# Crystals that contain carbon: computed formation energy, mean nearest-neighbour distance and density

The table lists the formation energy, mean nearest-neighbour distance and density of 12 crystals that contain carbon, which we calculate with PET-OMat-S in UPET 0.3.1.

```
crystal,structure,formation energy (eV/atom),mean nearest-neighbour distance (Å),density (g/cm³)
Hf2TaC3,P-3m1,-0.924,2.279,13.2
W3P2C,R32,-0.129,2.362,13.0
ZrHf2C3,C2/m,-0.974,2.325,10.5
ZrAl2W3C2,P3m1,-0.208,2.314,10.5
HfCrCN,R3m,-0.769,2.158,10.0
TaCrAlC,P6_3mc,-0.325,2.213,8.7
ZrMoC2,P-6m2,-0.472,2.221,7.7
CrMoCN,R3m,-0.141,2.044,7.5
Al2HgC2,P-3m1,0.491,2.182,6.8
KAgMo2C2,P-6m2,0.466,2.318,6.5
GeSn2C,I2_12_12_1,0.568,2.282,6.1
Si4GeSn2C5,Pm,0.282,1.972,4.8
```

The formation energy spans from -0.974 eV/atom for ZrHf2C3 to 0.568 eV/atom for GeSn2C. In most cases a higher density comes with a lower formation energy. A case that does not fit is the comparison of W3P2C (density 13.0 g/cm³, formation energy -0.129 eV/atom) with ZrMoC2 (density 7.7 g/cm³, formation energy -0.472 eV/atom), where the higher density is accompanied by a higher formation energy. Averaging over the 3 crystals that contain hafnium, we obtain a formation energy of -0.889 eV/atom. The remaining crystals average 0.059 eV/atom. Close values of the density (13.2 g/cm³ for Hf2TaC3, 13.0 g/cm³ for W3P2C) do not bring close values of the formation energy, which are -0.924 eV/atom and -0.129 eV/atom.